The following table gives the ionisation energy and minimum direct gap of 7 films with (10-11) faces. Every value in it was calculated with HSE06@PBE in GPAW. The crystal structures had been relaxed beforehand with a different method, PBE.

\begin{tabular}{lrrrr}
\hline
crystal & crystal structure & film & ionisation energy (eV) & minimum direct gap (eV) \\
\hline
Rb2O(10-11) & R-3m & 7.3 Å & 2.994 & 1.731 \\
C(10-11) & P6\_3/mmc & 12.5 Å, H-capped & 3.606 & 2.896 \\
BaAg2S2(10-11) & P-3m1 & 13.5 Å & 5.613 & 1.946 \\
Li6TeO6(10-11) & R-3 & 15.0 Å & 6.267 & 4.360 \\
In2S3(10-11) & R-3c & 8.2 Å & 7.350 & 2.194 \\
Al2O3(10-11) & R-3c & 4.0 Å & 8.442 & 5.338 \\
AlGaO3(10-11) & R-3 & 8.1 Å & 8.617 & 4.393 \\
\hline
\end{tabular}

If we sort the table by minimum direct gap, Rb2O(10-11) comes at one end with 1.731 eV and Al2O3(10-11) at the other with 5.338 eV. Where the minimum direct gap is larger, the ionisation energy is mostly higher as well. Not every pair fits. For C(10-11) and BaAg2S2(10-11) the minimum direct gap is 2.896 eV and 1.946 eV, the ionisation energy 3.606 eV and 5.613 eV, so C(10-11) has the lower ionisation energy in spite of its larger minimum direct gap. The 4 crystals that contain oxygen have a mean minimum direct gap of 3.956 eV, the others one of 2.345 eV.